### Table of band gap, mean nearest-neighbour distance and density for crystals that contain tellurium

This table collects calculated band gap, mean nearest-neighbour distance and density for 12 crystals that contain tellurium, obtained with WC in Quantum ESPRESSO 7.5. The mean atomic mass is given by the composition and needs no calculation.

```
crystal               band gap (eV)  mean nearest-neighbour distance (Å)  density (g/cm³)  mean atomic mass (u)
PtTe2 (CdI2 type)             0.000                                2.713            10.20                150.09
La3Te2S (I4/mmm)              0.000                                2.969             6.46                117.33
HfTe2 (CdI2 type)             0.000                                2.868             8.33                144.56
SnTe2 (CdI2 type)             0.000                                3.033             6.87                124.64
Zn6TeSe3S2 (P3m1)             0.214                                2.402             5.12                 68.41
HgTe (P3_221)                 0.385                                2.753             9.11                164.09
ZrTeO (half-Heusler)          0.549                                2.735             6.19                 78.27
PbTe (rock salt)              0.615                                3.221             8.32                167.40
ZnTe (zinc blende)            1.238                                2.628             5.73                 96.49
MgZnTe2 (P3m1)                1.239                                2.673             4.68                 86.22
Na2Mg3Te4 (P-43m)             2.046                                2.884             3.44                 69.92
MgTe (wurtzite)               2.390                                2.790             3.77                 75.95
```

In general, the band gap is smaller where the density is higher. An exception appears when HgTe is compared with La3Te2S. With a density of 9.11 g/cm³ against 6.46 g/cm³, HgTe has the higher density, while its band gap (0.385 eV) is larger than that of La3Te2S (0.000 eV).

PbTe and Zn6TeSe3S2 also depart from the tendency. Although PbTe has the higher density of the two (8.32 g/cm³ against 5.12 g/cm³), its band gap of 0.615 eV is larger than the 0.214 eV found for Zn6TeSe3S2. For the 3 crystals that contain magnesium, the mean band gap is 1.892 eV, against 0.333 eV for the rest.